## Crystals that contain hafnium: mean nearest-neighbour distance, minimum optical phonon frequency, Young's modulus and bulk modulus

Here are mean nearest-neighbour distance, minimum optical phonon frequency, Young's modulus and bulk modulus for 17 crystals that contain hafnium. The calculations used SevenNet-0 and were carried out in SevenNet 0.13.0.

\begin{tabular}{lrrrrr}
\hline
crystal & structure & mean nearest-neighbour distance (Å) & min. optical phonon at Γ (cm⁻¹) & Young's modulus (GPa) & bulk modulus (GPa) \\
\hline
MgHf2Ti & Pmm2 & 3.03 & 27.6 & 54.00 & 87 \\
HfTiC & R3m & 2.18 & 186.1 & 116.75 & 126 \\
MgHf2O5 & Cmcm & 2.03 & 62.3 & 155.65 & 141 \\
ZrHfNb2O8 & P-4m2 & 2.05 & 24.5 & 112.11 & 145 \\
ZrHfMn & Imma & 2.70 & -40.7 & 65.45 & 145 \\
Hf2TiVSi4 & Pm & 2.51 & 81.3 & 151.42 & 148 \\
Ba4ZrHfNb2O12 & P4/mmm & 2.25 & 68.6 & 195.11 & 153 \\
Hf2TiTaSi4 & Pm & 2.54 & 76.1 & 163.84 & 157 \\
Zr4Hf2B5C & P3m1 & 2.41 & 74.0 & 226.83 & 164 \\
NaLaHf2O6 & P4/mmm & 2.21 & -65.0 & 206.24 & 171 \\
ZrHfNb2W2 & Imm2 & 2.86 & 29.5 & 86.38 & 173 \\
Hf2CoNi3Si4 & C222 & 2.38 & 35.1 & 116.33 & 173 \\
Hf2TiSnO8 & P2 & 2.00 & 106.3 & 192.57 & 181 \\
HfZn2GeO6 & R3 & 1.96 & 86.0 & 214.21 & 196 \\
HfTi2C3 & P-3m1 & 2.21 & 131.9 & 356.92 & 253 \\
Zr2HfN3 & P2/m & 2.27 & 69.6 & 262.94 & 267 \\
Hf2TaWC4 & C2/m & 2.24 & 68.0 & 291.50 & 290 \\
\hline
\end{tabular}

The Young's moduli mostly follow the bulk moduli. A crystal with a higher bulk modulus usually has a higher Young's modulus. ZrHfNb2W2 and MgHf2O5 are one exception to this. The bulk modulus of ZrHfNb2W2 is higher (173 GPa against 141 GPa). Its Young's modulus is lower (86.38 GPa against 155.65 GPa). The Young's modulus ranges from 54.00 GPa for MgHf2Ti to 356.92 GPa for HfTi2C3.

A negative value in the phonon table stands for an imaginary frequency. An imaginary frequency means the structure is not stable in this form.